The table gives the volume per atom, formation energy and minimum direct gap calculated for 9 crystals that contain thallium. The calculations were performed with VASP at the PBEsol level. Calculations of this kind do not establish whether all of these crystals can be made, and some of them exist only on paper.

```
crystal,volume per atom (Å³),formation energy (eV/atom),minimum direct gap (eV)
ScZr2TlO6 (Amm2),19.127,-2.818,3.5
Ti2TlSbO6 (Amm2),12.555,-2.304,1.9
TlSnF3 (cubic perovskite),19.868,-1.957,1.5
ZnTl3Cl5 (I4/mcm),26.896,-1.059,3.1
LuTlTe2 (I4/mcm),32.320,-0.744,0.9
TlGeI2Br (Cm),38.851,-0.625,0.9
GaTlS2 (I4/mcm),22.867,-0.605,0.5
TlBiS2 (P6_3/mmc),26.121,-0.423,0.4
ZnTl2GeSe4 (I-42m),25.185,-0.412,0.2
```

A larger minimum direct gap is generally accompanied by a lower formation energy, although the trend is not strict. A deviation is observed for ZnTl3Cl5 compared with Ti2TlSbO6. Its minimum direct gap is larger (3.1 eV against 1.9 eV), but its formation energy (-1.059 eV/atom) is higher than that of Ti2TlSbO6 (-2.304 eV/atom). The largest minimum direct gap in the table is found for ScZr2TlO6 (3.5 eV), and the smallest for ZnTl2GeSe4 (0.2 eV).